The table below lists the longitudinal speed of sound and transverse speed of sound of 14 crystals of space group P6_3mc. All values were calculated with PBEsol in the unnamed plane-wave code.

```
crystal  longitudinal speed of sound (km/s)  transverse speed of sound (km/s)
KGeSb                                   3.5                               2.0
CuSeCN                                  4.3                               2.0
Zn2CdO3                                 5.2                               2.2
GeSn2C                                  4.3                               2.3
H4NF                                    6.4                               2.5
ScAlAu                                  4.7                               2.6
TiRuWC                                  5.8                               2.8
MgZn2O3                                 6.4                               3.0
YInCO                                   6.1                               3.4
TaSiC2                                  6.5                               3.5
TaAlMoC                                 6.3                               3.7
ZrTaAlC                                 6.2                               3.7
YScCO                                   7.2                               3.8
MoSiC2                                  8.2                               4.4
```

The longitudinal speed of sound hardly differs between H4NF and TaAlMoC, at 6.4 km/s and 6.3 km/s. Their transverse speeds of sound, 2.5 km/s and 3.7 km/s, differ clearly. Broadly, the transverse speed of sound follows the longitudinal speed of sound: a higher longitudinal speed of sound mostly goes with a higher transverse speed of sound. One exception is H4NF. Its longitudinal speed of sound is higher than that of YInCO (6.4 km/s against 6.1 km/s), yet its transverse speed of sound is lower (2.5 km/s against 3.4 km/s). The 9 crystals that contain carbon have a mean transverse speed of sound of 3.3 km/s. For the others the mean is 2.5 km/s.

The calculations say nothing about whether each of these crystals can actually be made, and some of them exist only on paper.